## Table of densities for crystals that contain silver

Scope: 13 crystals that contain silver. Quantities: densities. Method: r2SCAN, run in the unnamed plane-wave code. Unlike the other columns, the mean atomic mass is fixed by the formula alone.

```
crystal             density (g/cm³)  mean atomic mass (u)
Ag2GeO3 (Pmmn)                 6.78                    56
AgO (P4_2/mmc)                 7.08                    62
RbCuAgBr4 (I-4m2)              3.92                    82
BaLaAgTeO6 (F-43m)             6.91                    61
AgPtMo6 (Pm-3)                11.68                   110
CuAg2C3S3N3 (Cm)               3.06                    38
BaAgBi (P6_3/mmc)              7.50                   151
CuAgSn2 (P3m1)                 8.16                   102
Al6Cu5Ag (Pmmm)                5.95                    49
LaAg (CsCl type)               7.37                   123
In3Ag3TeSe5 (Cm)               7.03                    99
Na2Ag2TeSe (P4mm)              5.47                    78
Ag3Au2 (R-3m)                 13.73                   144
```

The extremes of density are 13.73 g/cm³ for Ag3Au2 and 3.06 g/cm³ for CuAg2C3S3N3. Crystals with a higher density mostly have a higher mean atomic mass as well. Compare Ag2GeO3 and RbCuAgBr4. The density is 6.78 g/cm³ for Ag2GeO3 and 3.92 g/cm³ for RbCuAgBr4, and the mean atomic mass is 56 u for Ag2GeO3 and 82 u for RbCuAgBr4. The crystal with the higher density thus has the lower mean atomic mass, against the tendency. The lower density of RbCuAgBr4 compared with Ag2GeO3, despite heavier atoms, follows from a larger volume per atom: 34.9 Å³ against 13.7 Å³. Density is the ratio of mean atomic mass to volume per atom. Likewise, BaLaAgTeO6 and Na2Ag2TeSe do not follow the tendency: although the density of BaLaAgTeO6 (6.91 g/cm³) is higher than that of Na2Ag2TeSe (5.47 g/cm³), the mean atomic mass of BaLaAgTeO6 (61 u) is lower than that of Na2Ag2TeSe (78 u). Na2Ag2TeSe is less dense than BaLaAgTeO6 because its atoms take up more room (23.7 Å³ against 14.6 Å³ per atom). Density is mean atomic mass over volume per atom, and the volume ratio exceeds the mass ratio.